# Calculated change in volume per atom, distance to the site's neighbours and substitution energy for point defects in crystals that contain nitrogen

For 11 point defects in crystals that contain nitrogen, we calculated the change in volume per atom, distance to the site's neighbours and substitution energy with PET-OMat-S, using UPET 0.3.1. The results are given below.

| crystal | crystal structure | defect | change in volume (%) | mean distance to neighbours (Å) | substitution energy (eV) |
|---|---|---|---|---|---|
| GaAl3N4 | P-42m | Sn-doped, −3% biaxial strain in the (001) plane, cell of 32 atoms | 0.89 | 2.039 | 2.37 |
| AlGa2In3N6 | P3m1 | Cd-doped, cell of 36 atoms | 0.35 | 2.210 | 1.86 |
| ScInN2 | R-3m | Pb-doped, cell of 28 atoms | 3.07 | 2.426 | 6.50 |
| NbN | WC type | Cd-doped, cell of 36 atoms | 0.99 | 2.374 | 4.36 |
| GaInN2 | P3m1 | Zn-doped, cell of 36 atoms | -1.46 | 2.049 | 0.39 |
| LaTaN2O | Fmmm | Se-doped, cell of 30 atoms | 4.54 | 2.441 | 2.37 |
| CaGaN | P4/nmm | Mg-doped, cell of 24 atoms | -2.67 | 2.398 | 1.19 |
| MgGePb2N4 | I-4 | Li-doped, cell of 32 atoms | -0.76 | 2.119 | 1.09 |
| Hf4C3N | Pm-3m | B-doped, cell of 32 atoms | 0.67 | 2.338 | 1.07 |
| Ga5In3N8 | P3m1 | Cd-doped, cell of 48 atoms | 1.85 | 2.262 | 2.71 |
| MgSiN2 | Pna2_1 | Mn-doped, cell of 32 atoms | 0.29 | 2.118 | 2.14 |

Se-doped LaTaN2O has the largest change in volume per atom in the table, and Mg-doped CaGaN has the smallest change in volume per atom. Where the substitution energy is higher, the change in volume per atom is usually larger too. The trend does not hold for Cd-doped NbN and Se-doped LaTaN2O. Although the substitution energy of Cd-doped NbN is higher (4.36 eV compared with 2.37 eV), its change in volume per atom is smaller, at 0.99 % against 4.54 %.